### The energy above the bulk, mean nearest-neighbour distance, electron affinity and band gap of sheets that contain sulfur, calculated

For 14 sheets that contain sulfur, the table shows energy above the bulk, mean nearest-neighbour distance, electron affinity and band gap. These are results of PBE+D3(BJ) calculations run in the unnamed code.

| crystal | form | energy above the bulk (J/m²) | mean nearest-neighbour distance (Å) | electron affinity (eV) | band gap (eV) |
|---|---|---|---|---|---|
| Sb2TeSeS | single layer | 0.39 | 2.79 | 4.70 | 0.929 |
| Hf3Se5S | single layer | 0.42 | 2.63 | 4.97 | 0.574 |
| HfSeS | 5 layers | 0.45 | 2.58 | 5.13 | 0.570 |
| SnS2 | 5 layers | 0.34 | 2.58 | 5.22 | 1.366 |
| Hf3SeS5 | 2 layers | 0.41 | 2.55 | 5.15 | 0.871 |
| HfS2 | 2 layers | 0.41 | 2.54 | 5.19 | 1.128 |
| InS | 4 layers | 0.30 | 2.53 | 4.86 | 1.052 |
| PtSn2Se2S4 | single layer | 0.37 | 2.49 | 4.77 | 1.434 |
| PtS2 | 3 layers | 0.62 | 2.39 | 4.84 | 0.566 |
| Ga2SeS | single layer | 0.27 | 2.38 | 3.79 | 2.216 |
| Ga3SeS2 | single layer | 0.30 | 2.37 | 3.83 | 2.212 |
| Li3AlGa2S6 | 2 layers | 0.36 | 2.33 | 4.50 | 2.306 |
| AsPS3 | single layer | 0.33 | 2.17 | 3.74 | 2.088 |
| HgSO4 | single layer | 0.56 | 1.60 | 5.08 | 2.282 |

A larger mean nearest-neighbour distance tends to go with a smaller band gap, though not in every case. SnS2 goes against this. Its mean nearest-neighbour distance is larger than that of PtS2 (2.58 Å against 2.39 Å), yet its band gap is larger (1.366 eV against 0.566 eV). The smallest band gap is that of PtS2, 0.566 eV. The largest is that of Li3AlGa2S6, 2.306 eV.